This table gives the volume per atom and formation energy of 11 crystals that contain vanadium. The values come from PBE calculations run in VASP. The mean atomic mass is not a result of the calculations. It follows from the formula. PBE usually gives volumes slightly larger than measured. Densities are therefore slightly too low.

\begin{tabular}{lrrrr}
\hline
crystal & structure & volume per atom (Å³) & mean atomic mass (u) & formation energy (eV/atom) \\
\hline
Hf9V3WP & P6\_3/mmc & 19.35 & 141.00 & -0.239 \\
Dy4V6Os7 & Im-3m & 17.51 & 134.54 & 0.042 \\
Ta2NbVGe2 & P3m1 & 17.51 & 108.50 & 0.086 \\
Er3V9Pd2 & Immm & 17.55 & 83.79 & 0.193 \\
V6Ga16Ni7 & Fm-3m & 14.19 & 63.17 & -0.217 \\
VPbO4 & I4\_1/amd & 14.65 & 53.69 & -1.745 \\
V2CoRuSi2 & Pmn2\_1 & 12.94 & 53.01 & -0.520 \\
TaVO4 & Cmc2\_1 & 12.17 & 49.31 & -2.438 \\
V2Fe21B6 & Fm-3m & 10.16 & 46.19 & -0.248 \\
V4Si3Ge & Pmmm & 13.39 & 45.08 & -0.252 \\
Ti2VSi6 & Fmmm & 13.83 & 35.02 & -0.370 \\
\hline
\end{tabular}

Er3V9Pd2 has the highest formation energy, with 0.193 eV/atom. TaVO4 has the lowest, with −2.438 eV/atom. As a rule, a higher formation energy comes with a larger volume per atom. The trend is clear but not strict. V2Fe21B6 and VPbO4 go against this tendency. V2Fe21B6 has the higher formation energy of the two (−0.248 eV/atom against −1.745 eV/atom). Yet its volume per atom is smaller (10.16 Å³ against 14.65 Å³).